Below are 8 films with (10-10) faces. For each one, VASP calculations at the r2SCAN level give the density of states near the Fermi level and work function shown. The crystal structures were relaxed with PBEsol before these calculations.

```
crystal          crystal structure                     film  DOS within 0.2 eV of the Fermi level (states/eV per atom)  work function (eV)
ZrRu2(10-10)              P6_3/mmc                   13.3 Å                                                       1.21                 3.8
In(10-10)                 P6_3/mmc                    5.7 Å                                                       0.45                 4.1
ScAgGe(10-10)                P-62m                   15.7 Å                                                       0.33                 4.2
Tc(10-10)                      hcp                    7.1 Å                                                       1.06                 4.5
CuAuSb2(10-10)               P-3m1                   11.1 Å                                                       0.28                 4.5
CrTe(10-10)              NiAs type                   14.0 Å                                                       0.33                 4.6
Mn3Sb2As(10-10)                  –  10 Å, As at the surface                                                       0.37                 4.7
Ru(10-10)                      hcp                    9.3 Å                                                       1.24                 4.7
```

This set of crystals shows no clear link between work function and density of states near the Fermi level.